## Crystals of space group Pmn2_1 that contain tellurium: formation energy, mean nearest-neighbour distance and density

Here are 8 crystals of space group Pmn2_1 that contain tellurium with their formation energy, mean nearest-neighbour distance and density. The values come from r2SCAN+D3(BJ) calculations run in VASP 6.6.1. No calculation is behind the mean atomic mass. It is read off the formula.

```
crystal    formation energy (eV/atom)  mean nearest-neighbour distance (Å)  mean atomic mass (u)  density (g/cm³)
WTe2                           −0.116                                 2.74                   146            9.323
TaIrTe4                        −0.424                                 2.69                   147            9.196
ReWTe2S2                       −0.349                                 2.50                   115            8.830
WMoTe4                         −0.203                                 2.74                   132            8.427
WMoTe2Se2                      −0.372                                 2.61                   115            8.227
ReMoTe2S2                      −0.421                                 2.49                   100            7.733
ReSnTe2S2                      −0.164                                 2.52                   104            6.988
In2TeSe                        −0.547                                 2.70                   109            5.510
```

Mean atomic mass and mean nearest-neighbour distance tend to move together here. The crystals with a higher mean atomic mass mostly show a larger mean nearest-neighbour distance. Compare TaIrTe4 and WMoTe4: TaIrTe4 has a mean atomic mass of 147 u and WMoTe4 one of 132 u, so TaIrTe4 has the higher mean atomic mass. Its mean nearest-neighbour distance is smaller, though: 2.69 Å for TaIrTe4, 2.74 Å for WMoTe4. Keep in mind that some of these crystals exist only on paper. Calculations of this kind don't show which ones can be made.